Maximum gap near the Fermi level and change in volume per atom of selenium-doped crystals that contain oxygen

For 13 selenium-doped crystals that contain oxygen, the table gives the maximum gap near the Fermi level and change in volume per atom as calculated with r2SCAN using the unnamed code.

| crystal | crystal structure | defect | max. gap near the Fermi level (eV) | change in volume (%) |
|---|---|---|---|---|
| K2BrClO6 | R3m | Se-doped, cell of 40 atoms | 3.384 | 0.321 |
| InGaZnO4 | R3m | Se-doped, cell of 28 atoms | 1.923 | 0.741 |
| ZnSnO3 | R-3 | Se-doped, cell of 40 atoms | 1.610 | 2.209 |
| Ba3SrTa2O9 | P6_3/m | Se-doped, cell of 30 atoms | 2.645 | 3.230 |
| Sr3MoO6 | P2_1/c | Se-doped, cell of 40 atoms | 2.117 | 3.383 |
| LaCuO2 | R-3m | Se-doped, cell of 32 atoms | 2.486 | 3.853 |
| MgZn3O4 | P3m1 | Se-doped, cell of 32 atoms | 0.843 | 4.691 |
| YGaO3 | P6_3cm | Se-doped, cell of 30 atoms | 2.771 | 5.273 |
| Ba2LaRuO6 | R-3 | Se-doped, cell of 30 atoms | 0.736 | 5.518 |
| Ba3SiO5 | I4/mcm | Se-doped, cell of 36 atoms | 3.977 | 5.683 |
| Al4Bi2O9 | Pbam | Se-doped, cell of 30 atoms | 2.414 | 5.694 |
| LiNbO2 | P6_3/mmc | Se-doped, cell of 32 atoms | 1.651 | 6.351 |
| SrSiO3 | cubic perovskite | Se-doped, cell of 40 atoms | 2.862 | 11.024 |

Sorting the table by maximum gap near the Fermi level leaves the change in volume per atom without a clear pattern. Averaged over the 3 crystals that contain zinc, the maximum gap near the Fermi level is 1.459 eV, against 2.504 eV for the rest. At 3.977 eV, the maximum gap near the Fermi level of Se-doped Ba3SiO5 is the largest in the table. That of Se-doped Ba2LaRuO6, at 0.736 eV, is the smallest.